## The band gap, bulk modulus, lattice parameter a and shear modulus of crystals of space group P-42_1m

We calculated the band gap, bulk modulus, lattice parameter a and shear modulus of 8 crystals of space group P-42_1m with PBEsol in the unnamed code, and the results are listed below.

| crystal | band gap (eV) | bulk modulus (GPa) | a (Å) | shear modulus (GPa) |
|---|---|---|---|---|
| YAgS2 | 1.2 | 70.8 | 6.416 | 32.90 |
| SnSiO4 | 2.0 | 228.4 | 4.473 | 128.90 |
| VSnO4 | 0.0 | 216.4 | 4.604 | 100.68 |
| IrRuO4 | 0.0 | 292.7 | 4.465 | 102.54 |
| HfSnO4 | 2.6 | 205.6 | 4.800 | 93.87 |
| ScAgS2 | 0.7 | 80.3 | 6.205 | 37.43 |
| GeSnO4 | 1.0 | 205.2 | 4.598 | 105.11 |
| TiVO4 | 0.0 | 234.1 | 4.558 | 103.91 |

Looking down the bulk modulus column, the largest value belongs to IrRuO4 (292.7 GPa) and the smallest to YAgS2 (70.8 GPa). As a rule of thumb, the lattice parameter a tends to be smaller where the bulk modulus is higher. There are exceptions. VSnO4 goes against this: its bulk modulus is higher than that of GeSnO4 (216.4 GPa against 205.2 GPa), yet its lattice parameter a is larger (4.604 Å against 4.598 Å).